### Calculated band gaps of crystals that contain mercury

Below are 19 crystals that contain mercury. Their band gaps were calculated using HSE06 as implemented in VASP 6.6.1. Relaxation of the structures had been done with PBE ahead of these runs. The mean atomic mass is not a calculated result but follows from the formula. These calculations say nothing about whether every crystal here can be made, and some are known only on paper.

```
crystal      structure  band gap (eV)  mean atomic mass (u)
Li6HgO4       P4_2/nmc           3.29                  27.8
Zn2CdHgS4         P3m1           1.69                  71.5
Mg5HgTe4Se2       P3m1           1.35                  82.5
Zn2Cd2HgSe5       P3m1           0.93                  95.1
ZnHgSe2            R3m           0.66                 106.0
ZnHgTeS           P3m1           0.51                 106.4
HgO             P3_121           2.62                 108.3
NaCuHgI4          P222           1.97                 113.5
CdHgSbCl          P3m1           0.00                 117.6
Cd2HgTe2S         P3m1           0.36                 118.8
MgCdHg2Te3S         Pm           0.74                 119.1
HgSnSe2           R-3m           0.00                 119.3
Cu2HgI4          I-42m           1.70                 119.3
Hg5TeS4          I-4m2           0.00                 125.9
Hg2TeS            R-3m           0.00                 140.2
HgPbTeS            R3m           0.32                 141.9
HgCdTe2            R3m           0.42                 142.1
Hg2AsI            P3m1           0.00                 150.8
Hg3Te2Se          P3m1           0.00                 156.0
```

For CdHgSbCl and Cu2HgI4 the mean atomic mass is almost equal (117.6 u, 119.3 u), whereas the band gap is 0.00 eV for one and 1.70 eV for the other. In most cases a crystal with a higher mean atomic mass has a smaller band gap. Compare Cu2HgI4 and ZnHgTeS: 119.3 u against 106.4 u for the mean atomic mass, but 1.70 eV against 0.51 eV for the band gap, so the band gap of Cu2HgI4 is larger despite its higher mean atomic mass. Of the crystals listed, 9 contain tellurium. Their mean band gap is 0.41 eV, compared with 1.29 eV for the rest.